We compute the band gaps of 12 crystals that contain hafnium with GLLB-SC, using GPAW 26.7.0, and collect the results in the table below. We relax all crystal structures with r2SCAN before these calculations. The mean atomic mass does not come from the calculations but follows directly from the formula.

```
crystal,structure,band gap (eV),mean atomic mass (u)
HfSiC2,P6_3mc,2.2,57.6
Hf5GeN8,R-3m,2.0,76.9
Hf3TiO8,P2/m,4.5,59.3
HfTiSi2S8,I-4m2,1.9,44.9
HfTiSe4,P2_1/m,0.9,90.4
HfGe5N8,R-3m,2.0,46.7
Hf3TiO8,I-42m,5.7,59.3
HfAlGaMoO8,Cm,3.3,41.6
ZrHfPb2O6,R3m,5.3,78.0
Ba2SrHf3O9,P4/mmm,6.7,69.4
HfCdO3,C2/m,4.7,67.8
Zr2HfGeO8,Cm,6.2,46.8
```

The entries do not reveal a consistent dependence of the band gap on the mean atomic mass. Whether all of these crystals can be prepared remains open from such calculations, since some exist only on paper.